The change in volume per atom and distance to the site's neighbours of point defects in crystals that contain titanium

The following table contains the change in volume per atom and distance to the site's neighbours of 10 point defects in crystals that contain titanium. These values were obtained by calculation with PET-OMat-S, run in UPET 0.3.1.

| crystal | crystal structure | defect | change in volume (%) | mean distance to neighbours (Å) |
|---|---|---|---|---|
| Ti3NiSi4 | Pmc2_1 | 8.33% Ta | 0.15 | 2.660 |
| ZrTi4N5 | Immm | 10% O | 0.48 | 2.276 |
| TiSi | Cmmm | V-doped, +1.2% biaxial strain in the (100) plane, cell of 32 atoms | -0.64 | 2.710 |
| TiTaNb2C4 | P2/m | Hf-doped, cell of 32 atoms | 0.66 | 2.255 |
| Ti2AlRu | P4/mmm | 25% Ga | -0.24 | 2.897 |
| NaTi2BiO6 | R3 | 12.5% Nb | 1.15 | 2.027 |
| Ti | hcp | 3.12% Ga | -0.58 | 2.875 |
| TiVO4 | P-42_1m | Ta-doped, cell of 24 atoms | 3.25 | 1.996 |
| Ti7TaC4 | R3m | Nb-doped, cell of 48 atoms | 0.08 | 2.166 |
| TiNb2Mo3 | P4/mmm | Cr-doped, cell of 24 atoms | -1.58 | 2.720 |

The distance to the site's neighbours ranged from 1.996 Å for Ta-doped TiVO4 to 2.897 Å for Ti2AlRu with 25% Ga. The table showed a tendency for the distance to the site's neighbours to be smaller in crystals where the change in volume per atom was larger. This tendency did not hold for ZrTi4N5 with 10% O and Nb-doped Ti7TaC4. Although ZrTi4N5 with 10% O had the larger change in volume per atom (0.48 % against 0.08 %), its distance to the site's neighbours of 2.276 Å was larger than the 2.166 Å of Nb-doped Ti7TaC4. A further exception was Ti2AlRu with 25% Ga: its change in volume per atom of -0.24 % was larger than that of V-doped TiSi (-0.64 %), yet its distance to the site's neighbours (2.897 Å) was larger than the 2.710 Å found for V-doped TiSi.